Computed change in volume per atom, substitution energy and gap between filled and empty levels: platinum-doped crystals

In the table, 9 platinum-doped crystals are given with their change in volume per atom, substitution energy and gap between filled and empty levels, which were obtained from r2SCAN+rVV10 calculations in the unnamed plane-wave code.

| crystal | crystal structure | defect | change in volume (%) | substitution energy (eV) | gap between filled and empty levels (eV) |
|---|---|---|---|---|---|
| GeO2 | P4_2/mnm | Pt-doped, cell of 24 atoms | 2.3 | 3.86 | 2.201 |
| BiFeO3 | R3c | Pt-doped, cell of 40 atoms | 0.7 | 3.98 | 0.000 |
| Hf3N4 | I-43d | Pt-doped, cell of 28 atoms | 2.9 | 7.88 | 0.759 |
| SrTiO3 | I4/mcm | Pt-doped, cell of 40 atoms | 0.3 | 8.55 | 2.147 |
| InSe | R3m | Pt-doped, cell of 28 atoms | -1.1 | 2.48 | 0.000 |
| SnS2 | P6_3mc | Pt-doped, cell of 24 atoms | -1.9 | 0.11 | 1.541 |
| Sb2S3 | Pnma | Pt-doped, cell of 40 atoms | -1.7 | 1.07 | 0.000 |
| SiO2 | P4_2/mnm | Pt-doped, cell of 48 atoms | 2.5 | 7.96 | 3.518 |
| MoS2 | P6_3/mmc | Pt-doped, cell of 24 atoms | 1.8 | 4.70 | 0.361 |

When the crystals are compared by substitution energy, those with the higher values are mostly found to have a larger change in volume per atom too. This does not hold for every pair. Pt-doped SrTiO3 has a higher substitution energy than Pt-doped GeO2 (8.55 eV against 3.86 eV), but a smaller change in volume per atom (0.3 % against 2.3 %). The change in volume per atom of Pt-doped Hf3N4, 2.9 %, is the largest value in the table. At the other end, -1.9 % is obtained for Pt-doped SnS2.